We calculated effective electron mass and band gap for 6 crystals of space group Cmcm that contain nitrogen with r2SCAN, using VASP. The table gives the results. The mean atomic mass column follows directly from each formula and was not calculated.

| crystal | mean atomic mass (u) | electron mass (mₑ) | band gap (eV) |
|---|---|---|---|
| Sc3AlGaN5 | 30.16 | 0.28 | 0.76 |
| Sc3AlInN5 | 34.67 | 0.32 | 0.86 |
| Ta3N5 | 76.61 | 0.45 | 1.58 |
| BiCN2F | 53.60 | 0.53 | 1.79 |
| AgC2N3 | 28.99 | 0.43 | 3.22 |
| Hf3N2O3 | 76.44 | 1.25 | 3.79 |

Hf3N2O3 has the largest effective electron mass in the table, 1.25 mₑ. The smallest effective electron mass, 0.28 mₑ, belongs to Sc3AlGaN5. Crystals with a larger effective electron mass mostly have a larger band gap. An exception: the effective electron mass of Ta3N5 is larger than that of AgC2N3 (0.45 mₑ against 0.43 mₑ), whereas its band gap is smaller (1.58 eV against 3.22 eV).